## Computed values of volume per atom and density: crystals that contain titanium

Listed below are 14 crystals that contain titanium with their volume per atom and density, as obtained from PET-OMAD-S calculations in UPET. The mean atomic mass follows directly from the formula of each crystal and is not a result of the calculations.

| crystal | structure | mean atomic mass (u) | volume per atom (Å³) | density (g/cm³) |
|---|---|---|---|---|
| TiSi3O8 | P2/m | 22 | 8.5 | 4.3 |
| TiSiGe2N4 | I-4 | 35 | 12.9 | 4.5 |
| YTi3N4 | Pm-3m | 36 | 10.6 | 5.7 |
| HfTi3O8 | Cm | 38 | 12.4 | 5.0 |
| Ti2AlMoC2 | P6_3mc | 40 | 12.1 | 5.5 |
| Ti2Al5Mo | P4/mmm | 41 | 15.3 | 4.4 |
| TiTaV2C4 | P2/c | 47 | 9.6 | 8.2 |
| KLaHfTiO6 | F-43m | 50 | 12.7 | 6.5 |
| Ti2TaNbC4 | R3m | 52 | 10.4 | 8.3 |
| Ba2TiSnO6 | P4mm | 54 | 13.4 | 6.6 |
| Hf3Ti2N5 | R-3m | 70 | 10.6 | 11.0 |
| TiRu | CsCl type | 74 | 14.1 | 8.8 |
| TiTa7Al2C6 | P3m1 | 90 | 12.5 | 12.0 |
| Ti2TaNbRu4 | P4/mmm | 97 | 14.8 | 10.8 |

The highest density in the table belongs to TiTa7Al2C6 (12.0 g/cm³), the lowest density to TiSi3O8 (4.3 g/cm³). Crystals with a higher density tend to have a higher mean atomic mass. Against the trend, YTi3N4, although its density (5.7 g/cm³) is higher than that of Ti2Al5Mo (4.4 g/cm³), has a mean atomic mass of 36 u, which is lower than the 41 u of Ti2Al5Mo. The lower density of Ti2Al5Mo, despite its heavier atoms, follows from the space they occupy. The volume per atom is 15.3 Å³, compared with 10.6 Å³ for YTi3N4.